The table lists the elastic constant C11 and effective hole mass of 9 crystals that contain silicon, calculated with LDA in the unnamed code. Whether all of these crystals can actually be made is not shown by such calculations. Several exist only on paper.

```
crystal     structure  C11 (GPa)  hole mass (mₑ)
YNbSiGeO8       I-4m2        397            2.83
Ti2Pt2SiGe      P-4m2        292            0.71
LaNbSiGeO8      I-4m2        369            1.18
YNbSiGeS8       I-4m2        151            1.04
NbAlSiGeO8      I-4m2        361            2.27
Si3SnC4         P-43m        345            0.61
ScNbSiGeO8      I-4m2        398            3.12
SiSn3C4         P-43m        257            0.50
TiSiC2           P3m1        356            0.94
```

The largest effective hole mass in the table is that of ScNbSiGeO8, 3.12 mₑ, and the smallest is that of SiSn3C4, 0.50 mₑ. A higher elastic constant C11 usually goes together with a larger effective hole mass in this table.

One exception is Si3SnC4. Its elastic constant C11 is higher than that of YNbSiGeS8 (345 GPa against 151 GPa), but its effective hole mass, 0.61 mₑ, is smaller than that of YNbSiGeS8, 1.04 mₑ. Although NbAlSiGeO8 and TiSiC2 are close in elastic constant C11, at 361 GPa and 356 GPa, their effective hole mass values of 2.27 mₑ and 0.94 mₑ are clearly different. Separating the 4 crystals that contain oxygen from the others gives mean effective hole masses of 2.35 mₑ and 0.76 mₑ, respectively. For ScNbSiGeO8 3.12 mₑ, YNbSiGeO8 2.83 mₑ, LaNbSiGeO8 1.18 mₑ, where only one element changes down its group, the effective hole mass becomes smaller at every step.